Table of mean nearest-neighbour distance and density of states near the Fermi level for crystals that contain arsenic

The following table holds calculated mean nearest-neighbour distance and density of states near the Fermi level for 10 crystals that contain arsenic. We run all calculations with HSE06 in the unnamed plane-wave code.

| crystal | structure | mean nearest-neighbour distance (Å) | DOS within 0.2 eV of the Fermi level (states/eV per atom) |
|---|---|---|---|
| AlGa4As4N | R3m | 2.2968 | 0.02 |
| CuGeAsSe | R3m | 2.3677 | 0.03 |
| SiSnAs2 | I-42d | 2.5011 | 0.03 |
| GeSnAs2 | I-42d | 2.5561 | 0.10 |
| TaVSi2As2 | P4mm | 2.5472 | 0.16 |
| CuGeAsTe | R3m | 2.4550 | 0.17 |
| Sc2AsTe | R-3m | 2.7671 | 0.37 |
| W3As4 | I4/mmm | 2.6090 | 0.52 |
| SrPtAs | P6_3/mmc | 2.7503 | 0.54 |
| SrRhAs | P6_3/mmc | 2.7107 | 0.77 |

Crystals with a higher density of states near the Fermi level mostly have a larger mean nearest-neighbour distance as well. One departure is seen for CuGeAsTe, whose density of states near the Fermi level of 0.17 states/eV per atom is higher than the 0.10 states/eV per atom of GeSnAs2, while its mean nearest-neighbour distance of 2.4550 Å is smaller than the 2.5561 Å of GeSnAs2. The tendency also fails for SrRhAs and Sc2AsTe. SrRhAs reaches a higher density of states near the Fermi level than Sc2AsTe, 0.77 states/eV per atom against 0.37 states/eV per atom, and still ends up with a smaller mean nearest-neighbour distance: 2.7107 Å compared with 2.7671 Å. The mean nearest-neighbour distance ranges from 2.2968 Å for AlGa4As4N to 2.7671 Å for Sc2AsTe.

These results say nothing about whether every crystal here can actually be made. Some exist only on paper.